Listed here are minimum direct gaps for 15 crystals of space group Fm-3m that contain oxygen. They were obtained from calculations with CP2K 2026.2 at the PBE level. The calculations were performed on structures previously relaxed with PBEsol. Unlike the other columns, the mean atomic mass is obtained from the formula and not computed.

```json
[
  {"crystal": "TiSnPb2O6", "mean atomic mass (u)": 68, "minimum direct gap (eV)": 2.53},
  {"crystal": "Ba2CdWO6", "mean atomic mass (u)": 67, "minimum direct gap (eV)": 3.35},
  {"crystal": "Ba2ZnWO6", "mean atomic mass (u)": 62, "minimum direct gap (eV)": 3.20},
  {"crystal": "CsLiTa2O6", "mean atomic mass (u)": 60, "minimum direct gap (eV)": 2.12},
  {"crystal": "TaCoSn2O6", "mean atomic mass (u)": 57, "minimum direct gap (eV)": 0.88},
  {"crystal": "SrZr2PbO6", "mean atomic mass (u)": 57, "minimum direct gap (eV)": 3.23},
  {"crystal": "Sr2ZrPbO6", "mean atomic mass (u)": 57, "minimum direct gap (eV)": 2.81},
  {"crystal": "Sr2ZrHfO6", "mean atomic mass (u)": 54, "minimum direct gap (eV)": 3.62},
  {"crystal": "LaAl2BiO6", "mean atomic mass (u)": 50, "minimum direct gap (eV)": 2.05},
  {"crystal": "Sr2CaWO6", "mean atomic mass (u)": 50, "minimum direct gap (eV)": 2.97},
  {"crystal": "Sr2ZrSnO6", "mean atomic mass (u)": 48, "minimum direct gap (eV)": 4.28},
  {"crystal": "Ca2ZrPbO6", "mean atomic mass (u)": 47, "minimum direct gap (eV)": 2.96},
  {"crystal": "Ca6HfO8", "mean atomic mass (u)": 36, "minimum direct gap (eV)": 4.16},
  {"crystal": "Ca2ZrTiO6", "mean atomic mass (u)": 32, "minimum direct gap (eV)": 2.53},
  {"crystal": "CaTi2GeO6", "mean atomic mass (u)": 30, "minimum direct gap (eV)": 1.97}
]
```

In these data the minimum direct gap is not a useful indicator of the mean atomic mass. In this table the minimum direct gap is largest for Sr2ZrSnO6 and smallest for TaCoSn2O6, with values of 4.28 eV and 0.88 eV.